## Calculated values of density of states near the Fermi level, distance to the site's neighbours and change in volume per atom across point defects in crystals that contain iridium

The data set covers 15 point defects in crystals that contain iridium. For each of them the density of states near the Fermi level, distance to the site's neighbours and change in volume per atom were calculated in the unnamed code with PBEsol, and the results are listed in the table.

\begin{tabular}{lrrrrr}
\hline
crystal & crystal structure & defect & DOS within 0.4 eV of the Fermi level (states/eV per atom) & mean distance to neighbours (Å) & change in volume (\%) \\
\hline
Ba2IrO4 & I4/mmm & S-doped, cell of 35 atoms & 0.47 & 2.31 & 3.0 \\
Ti3In3Ir2 & P-62m & Sc-doped, cell of 24 atoms & 0.51 & 2.93 & 1.2 \\
VIr & P4/mmm & W-doped, cell of 32 atoms & 1.02 & 2.70 & 0.7 \\
CrIr3 & Cu3Au type & Ti-doped, cell of 32 atoms & 0.76 & 2.70 & 0.6 \\
Ti2Al2NiCu2Ir & P-4m2 & Zn-doped, cell of 32 atoms & 0.55 & 2.59 & 0.5 \\
Pt7Ir & Cmmm & Ag-doped, cell of 32 atoms & 1.41 & 2.78 & 0.4 \\
Ni3IrSi3Ge & Pm & Al-doped, cell of 32 atoms & 0.29 & 2.54 & 0.3 \\
Al6Cu3IrRu4 & Amm2 & 8.33\% Ga & 0.50 & 2.75 & 0.1 \\
Ni3IrSi4 & Pm & 25\% Al & 0.28 & 2.49 & 0.1 \\
ZrHf4Ti2IrSi8 & Pm & Ni-doped, cell of 32 atoms & 0.43 & 2.60 & -0.2 \\
Ir3W & P6\_3/mmc & Ru-doped, cell of 24 atoms & 0.52 & 2.71 & -0.2 \\
Co2NiIrSi4 & Pm & Fe-doped, cell of 32 atoms & 0.42 & 2.28 & -0.5 \\
Nb3Ir & Pm-3n & Mn-doped, cell of 32 atoms & 0.78 & 2.93 & -1.1 \\
IrSn2 & fluorite & 6.25\% Ge & 0.45 & 2.68 & -1.1 \\
Al3Ir & P6\_3/mmc & 12.5\% Co & 0.23 & 2.61 & -1.1 \\
\hline
\end{tabular}

For the 4 crystals that contain nickel, the mean distance to the site's neighbours comes to 2.48 Å, against 2.70 Å for the other entries. Across the table, crystals with a higher density of states near the Fermi level tend to have a larger distance to the site's neighbours as well, although the trend is not strict. An example that runs the other way is S-doped Ba2IrO4, whose density of states near the Fermi level of 0.47 states/eV per atom is higher than the 0.23 states/eV per atom of Al3Ir with 12.5% Co, while its distance to the site's neighbours, 2.31 Å, is smaller than the 2.61 Å found for Al3Ir with 12.5% Co.